The table lists the Fermi velocities of 17 crystals that contain molybdenum, as calculated with r2SCAN in Quantum ESPRESSO. The crystal structures had been relaxed with PBEsol before these calculations. The mean atomic mass column is obtained from the formula alone, not from the calculations.

\begin{tabular}{lrrr}
\hline
crystal & structure & mean atomic mass (u) & mean Fermi velocity (×10⁵ m/s) \\
\hline
MoN & NiAs type & 54.98 & 7.4 \\
ZrMoC2 & P4/mmm & 52.80 & 6.7 \\
PtMo & WC type & 145.52 & 6.0 \\
NbMoN2 & P4/mmm & 54.22 & 5.8 \\
VMoH & Cm & 49.30 & 5.7 \\
Cr3Mo & Cmmm & 62.98 & 5.3 \\
ZrMoH & Amm2 & 62.73 & 5.3 \\
WMo3 & P4/mmm & 117.92 & 5.0 \\
NbCoRuMo & Pmmm & 87.21 & 4.7 \\
MoSi2 & fluorite & 50.71 & 4.6 \\
VMoN2 & P4/mmm & 43.73 & 4.5 \\
HfTiMo2 & P2/m & 104.56 & 4.3 \\
MoSiC2 & P3m1 & 37.01 & 4.1 \\
TiMoH & Cm & 48.27 & 3.8 \\
ZrMoN2 & P-3m1 & 53.80 & 3.6 \\
ZrMoN2 & P-6m2 & 53.80 & 2.7 \\
HfMoC & P3m1 & 95.48 & 2.2 \\
\hline
\end{tabular}

The highest Fermi velocity in the table is found for MoN (7.4 ×10⁵ m/s), the lowest for HfMoC (2.2 ×10⁵ m/s). Between mean atomic mass and Fermi velocity, no clear connection can be made out for these crystals. For ZrMoC2 and ZrMoN2 (P-6m2), almost equal values of mean atomic mass are found, 52.80 u and 53.80 u, while the Fermi velocity differs clearly: 6.7 ×10⁵ m/s against 2.7 ×10⁵ m/s.